# The formation energy and band gap of crystals of 5 elements

Using GPAW and PBE, I worked out the formation energy and band gap of 10 crystals of 5 elements. The results are gathered in the table. Unlike the other values, the mean atomic mass comes straight from the chemical formula.

```
crystal         structure  formation energy (eV/atom)  band gap (eV)  mean atomic mass (u)
Cd4Hg4Te3Se4S        Imm2                     -0.3752            0.0                 123.9
MgZnCd6Hg2Te10         Pm                     -0.4420            0.3                 122.1
InGeSnSb3Te8           Pm                     -0.0579            0.0                 120.9
Mg4Cd2P2I5Cl       I4/mmm                     -0.6652            0.0                  75.3
Fe4NiPdPt2B4         Amm2                     -0.1141            0.0                  68.5
BaTiSnPbO6          F-43m                     -2.2098            2.8                  60.7
CoNi6PdSi4Ge4          Cm                     -0.3983            0.0                  57.5
SrTiSnPbO6          F-43m                     -2.2240            2.9                  55.7
Ti2Al2Ni2CuRu        P4mm                     -0.4989            0.0                  54.0
BaSrMnSnO6           P3m1                     -2.0910            1.6                  49.5
```

Crystals with a higher formation energy mostly turn out to have a smaller band gap. The rule does not hold for MgZnCd6Hg2Te10 compared with Mg4Cd2P2I5Cl. Its formation energy is higher (-0.4420 eV/atom versus -0.6652 eV/atom), but its band gap is larger (0.3 eV versus 0.0 eV). The 3 crystals that contain oxygen have a mean formation energy of -2.1749 eV/atom, the others one of -0.3645 eV/atom.